## Gap between filled and empty levels, maximum shift of a host atom and outward shift of the neighbours computed for point defects in crystals that contain tungsten

Calculations with GFN1-xTB in tblite were carried out for 9 point defects in crystals that contain tungsten, and the resulting gap between filled and empty levels, maximum shift of a host atom and outward shift of the neighbours are tabulated below.

```
crystal     crystal structure                                                                                 defect  gap between filled and empty levels (eV)  max. shift of a host atom (Å)  mean outward shift of neighbours (Å)
W2Mo2Se5S3                 Pm                                              S vacancy (site 1 of 3), cell of 23 atoms                                      0.49                            0.2                                 -0.09
W4SeS7                      –                                       S vacancy (site 3 of 3), sheet, cell of 35 atoms                                      1.40                            0.2                                 -0.07
W4Se3S5                  P3m1                                             Se vacancy (site 2 of 3), cell of 35 atoms                                      0.12                            0.2                                 -0.12
WMoSe4                  P-6m2  Se vacancy (next to 3 W), +0.75% biaxial strain in the (0001) plane, cell of 23 atoms                                      0.23                            0.1                                 -0.08
WSe2                 P6_3/mmc                 Se vacancy, +0.8% biaxial strain in the (0001) plane, cell of 23 atoms                                      0.15                            0.1                                 -0.08
W2SeS3                 Pmn2_1                                              S vacancy (site 2 of 3), cell of 23 atoms                                      0.20                            0.1                                 -0.06
WS2                  P6_3/mmc                  S vacancy, −1.5% biaxial strain in the (0001) plane, cell of 23 atoms                                      0.45                            0.1                                 -0.05
WMoS4                       –                                              W-on-Mo antisite, sheet, cell of 36 atoms                                      1.69                            0.0                                 -0.03
WSeS                    P-6m2                                                     Se-on-S antisite, cell of 24 atoms                                      1.41                            0.0                                  0.02
```

A tendency is seen for the maximum shift of a host atom to be smaller in crystals whose outward shift of the neighbours is larger. The S vacancy in W4SeS7 does not follow this tendency. Compared with the Se vacancy in WMoSe4, it has the larger outward shift of the neighbours (-0.07 Å against -0.08 Å), but the larger maximum shift of a host atom (0.2 Å against 0.1 Å). An outward shift of the neighbours of 0.02 Å is calculated for the Se-on-S antisite in WSeS, the largest value in the table. The smallest, -0.12 Å, belongs to the Se vacancy in W4Se3S5.